### Volume per atom and shear modulus of crystals of four elements

Below you will find 14 crystals of four elements, together with their volume per atom and shear modulus. These numbers were calculated using UPET 0.3.1 and PET-OMat-S. The mean atomic mass is included for comparison. It follows from the formula rather than from the calculations.

```
crystal      structure  volume per atom (Å³)  shear modulus (GPa)  mean atomic mass (u)
Cr4WMo3N8        P-3m1                 9.280               185.41                    49
Al2GaBN4          Ama2                 9.587               146.71                    24
Ca2TiCoO6       P4/mmm                11.059                87.37                    28
Hf2VCN2           Imm2                11.095               148.35                    75
ZrNb2MoN4           Cm                11.192               155.88                    54
CoNi2Cu2Rh        Pmm2                11.779                71.93                    68
Fe2Ni2AsP         R-3m                12.522                63.13                    56
Ti2NiPdSi2      P2_1/m                14.068                82.69                    53
Ni3Cu2AgSn2       Pmm2                14.387                35.57                    81
MgMn6Ge5Sn       P-6m2                14.801                68.07                    64
AlGaB4As6           Cm                16.890                71.41                    49
Cd3HgSe2S2          Pm                28.225                15.43                    95
Zn3HgTe3S         Pmm2                28.774                19.98                   101
Cd4TeSe2S         Amm2                30.481                14.25                    96
```

The shear modulus ranges from 14.25 GPa for Cd4TeSe2S up to 185.41 GPa for Cr4WMo3N8. There is a tendency here: the higher the shear modulus, the smaller the volume per atom. It does not hold for every pair.

Not every pair follows this. The volume per atom of ZrNb2MoN4 (11.192 Å³) is larger than that of Al2GaBN4 (9.587 Å³), even though ZrNb2MoN4 has a higher shear modulus, 155.88 GPa against 146.71 GPa. The 4 crystals that contain nitrogen have a mean shear modulus of 159.09 GPa, while the rest have a mean of 52.98 GPa.